## Density, maximum atomic spin moment and mean nearest-neighbour distance of crystals that contain cobalt

Calculations with LDA in VASP 6.6.1 give the density, maximum atomic spin moment and mean nearest-neighbour distance of the 18 crystals that contain cobalt shown in the table.

| crystal | structure | density (g/cm³) | max. spin moment of an atom (μB) | mean nearest-neighbour distance (Å) |
|---|---|---|---|---|
| MnZn6Be6FeCo2 | I-42m | 6.9 | 1.7 | 2.379 |
| AlFeCo2 | Heusler | 7.7 | 2.5 | 2.410 |
| Mn2CoAuO4 | Pmmm | 8.8 | 4.0 | 1.982 |
| TiCo2Sn | Heusler | 9.0 | 0.8 | 2.572 |
| Co3Cu3Sn2 | R3m | 9.0 | 1.3 | 2.408 |
| LaCo5 | Cccm | 9.1 | 1.2 | 2.413 |
| MnGa2Co | Heusler | 9.2 | 1.2 | 2.461 |
| Co4Ni3Cu | Pmmm | 9.7 | 1.6 | 2.397 |
| CoNi3 | R-3m | 9.7 | 1.5 | 2.413 |
| Co2Ni | CdI2 type | 9.7 | 1.5 | 2.400 |
| Fe3Co2Pd2 | R3m | 10.1 | 2.5 | 2.454 |
| CoAg2Sn | Heusler | 10.4 | 1.0 | 2.735 |
| CoNi2Pd3 | C2/m | 11.1 | 1.9 | 2.554 |
| CoRu5 | P-6m2 | 12.3 | 0.9 | 2.556 |
| Fe2Co2Pt | I4mm | 12.3 | 2.5 | 2.419 |
| CoNi4Pt2Ru | Pmmm | 13.9 | 1.5 | 2.516 |
| CoNi6Pt7 | C2/m | 16.8 | 1.8 | 2.577 |
| CoPt6Si | P4/mmm | 18.6 | 1.9 | 2.706 |

Crystals with a larger mean nearest-neighbour distance tend to have a higher density as well. The trend does not hold for every pair. TiCo2Sn has the larger mean nearest-neighbour distance (2.572 Å against 2.419 Å), yet its density is lower than that of Fe2Co2Pt (9.0 g/cm³ against 12.3 g/cm³). The calculations leave open whether each of these crystals can be made. Some exist only on paper.